Crystals of two elements: computed Sommerfeld coefficient and quasiparticle mass enhancement

Below you will find Sommerfeld coefficient and quasiparticle mass enhancement of 12 crystals of two elements. The numbers come from PBEsol+DMFT calculations run in w2dynamics 1.1.5 on the bands of Quantum ESPRESSO 7.5. The crystal structures had been relaxed beforehand with PBEsol. The calculations assume a paramagnet at 600 K.

```json
[
  {"crystal": "Cr5Ni", "structure": "Cmmm", "Sommerfeld coefficient γ (mJ/(K²·mol of atoms))": 3.36, "mass enhancement": 1.419},
  {"crystal": "Nb2C", "structure": "CdI2 type", "Sommerfeld coefficient γ (mJ/(K²·mol of atoms))": 1.01, "mass enhancement": 1.075},
  {"crystal": "InNi3", "structure": "P6_3/mmc", "Sommerfeld coefficient γ (mJ/(K²·mol of atoms))": 6.12, "mass enhancement": 1.840},
  {"crystal": "Al3Fe4", "structure": "I4/mmm", "Sommerfeld coefficient γ (mJ/(K²·mol of atoms))": 21.29, "mass enhancement": 2.983},
  {"crystal": "Ni2Ir7", "structure": "P-31m", "Sommerfeld coefficient γ (mJ/(K²·mol of atoms))": 3.03, "mass enhancement": 1.157},
  {"crystal": "TiSi2", "structure": "Fddd", "Sommerfeld coefficient γ (mJ/(K²·mol of atoms))": 0.96, "mass enhancement": 1.098},
  {"crystal": "FePb", "structure": "P6/mmm", "Sommerfeld coefficient γ (mJ/(K²·mol of atoms))": 45.04, "mass enhancement": 4.680},
  {"crystal": "GaFe3", "structure": "P6_3/mmc", "Sommerfeld coefficient γ (mJ/(K²·mol of atoms))": 20.62, "mass enhancement": 3.796},
  {"crystal": "V8Cr", "structure": "I4/mmm", "Sommerfeld coefficient γ (mJ/(K²·mol of atoms))": 4.54, "mass enhancement": 1.300},
  {"crystal": "Mn3Al", "structure": "P6_3/mmc", "Sommerfeld coefficient γ (mJ/(K²·mol of atoms))": 15.99, "mass enhancement": 3.206},
  {"crystal": "TiCo3", "structure": "Cu3Au type", "Sommerfeld coefficient γ (mJ/(K²·mol of atoms))": 5.66, "mass enhancement": 1.627},
  {"crystal": "MnAl", "structure": "CsCl type", "Sommerfeld coefficient γ (mJ/(K²·mol of atoms))": 21.72, "mass enhancement": 4.317}
]
```

Sorting by Sommerfeld coefficient mostly sorts by quasiparticle mass enhancement as well: crystals with a larger Sommerfeld coefficient generally show a larger quasiparticle mass enhancement. Nb2C goes against this: its Sommerfeld coefficient is larger than that of TiSi2 (1.01 mJ/(K²·mol of atoms) against 0.96 mJ/(K²·mol of atoms)), yet its quasiparticle mass enhancement is smaller (1.075 against 1.098).